**Computed density, formation energy and lattice parameter a for a set of crystals of space group I4mm that contain phosphorus**

For each of 6 crystals of space group I4mm that contain phosphorus, the density, formation energy and lattice parameter a given in the table were obtained from PBEsol calculations carried out with SIESTA.

```
crystal     density (g/cm³)  formation energy (eV/atom)  a (Å)
BaNi2AsP              6.433                     -0.7721  3.972
BaFe2AsP              6.559                     -0.7233  3.853
SnP                   5.648                     -0.0638  3.849
AlIn6As2P5            5.747                     -0.0609  3.853
GaIn6As2P5            5.992                     -0.0231  3.875
In6BAs2P5             5.729                      0.0945  3.820
```

The data suggest a general tendency: where the density is higher, the lattice parameter a is usually larger too. BaFe2AsP and GaIn6As2P5 go against this tendency. BaFe2AsP has the higher density of the two (6.559 g/cm³ against 5.992 g/cm³). Yet its lattice parameter a is smaller: 3.853 Å against 3.875 Å. Among the crystals in the table, BaNi2AsP has the largest lattice parameter a, at 3.972 Å, and In6BAs2P5 has the smallest lattice parameter a, at 3.820 Å.